### Minimum direct gap, electron affinity and ionisation energy across films that contain aluminium

Below are 15 films that contain aluminium. For each, minimum direct gap, electron affinity and ionisation energy were computed with PBE+D3(BJ) in VASP 6.6.1. The structures were relaxed beforehand with PBE.

| crystal | crystal structure | film | minimum direct gap (eV) | electron affinity (eV) | ionisation energy (eV) |
|---|---|---|---|---|---|
| Al2InP2N(010) | – | 12 Å, N at the surface | 0.54 | 4.269 | 4.8 |
| Al2AsP(11-20) | P3m1 | 9.9 Å | 1.84 | 3.887 | 5.6 |
| AlAgSeS(010) | Cc | 12.5 Å | 1.80 | 4.093 | 5.8 |
| CaAl2SiPb(11-20) | P3m1 | 8.7 Å | 0.38 | 3.497 | 3.7 |
| AlInO3(001) | C2/m | 17.6 Å | 0.97 | 5.327 | 6.3 |
| AlN(110) | zinc blende | 6.2 Å | 2.64 | 3.313 | 5.7 |
| GaAlAs2(11-20) | R3m | 6.1 Å | 0.53 | 4.839 | 5.2 |
| AlGaPN(11-20) | R3m | 8.7 Å | 0.41 | 4.368 | 4.6 |
| Al2Ga2InAs5(010) | Cm | 6.2 Å | 0.67 | 4.706 | 5.2 |
| LaAlO3(100) | I4/mcm | 8.1 Å | 3.78 | 2.404 | 6.1 |
| ZnAlInO4(11-20) | R3m | 8.2 Å | 1.66 | 4.416 | 6.1 |
| AlBiO3(11-20) | R3c | 8.1 Å | 2.86 | 2.431 | 5.3 |
| Al2InP3(010) | – | 12 Å, P at the surface | 1.73 | 4.406 | 5.5 |
| LiAlO2(001) | P4_12_12 | 4.7 Å | 3.50 | 2.561 | 6.1 |
| AlIn2SbAs2(11-20) | P3m1 | 8.7 Å | 0.97 | 3.946 | 4.9 |

The largest minimum direct gap belongs to LaAlO3(100) (3.78 eV), and the smallest minimum direct gap to CaAl2SiPb(11-20) (0.38 eV). Minimum direct gap and ionisation energy go together, as a rule. A larger minimum direct gap mostly comes with a higher ionisation energy. AlBiO3(11-20) and AlInO3(001) go against this. AlBiO3(11-20) has the larger minimum direct gap (2.86 eV against 0.97 eV) but the lower ionisation energy (5.3 eV against 6.3 eV). Averaged over the 5 crystals that contain oxygen, the minimum direct gap is 2.55 eV. Over all other crystals it is 1.15 eV.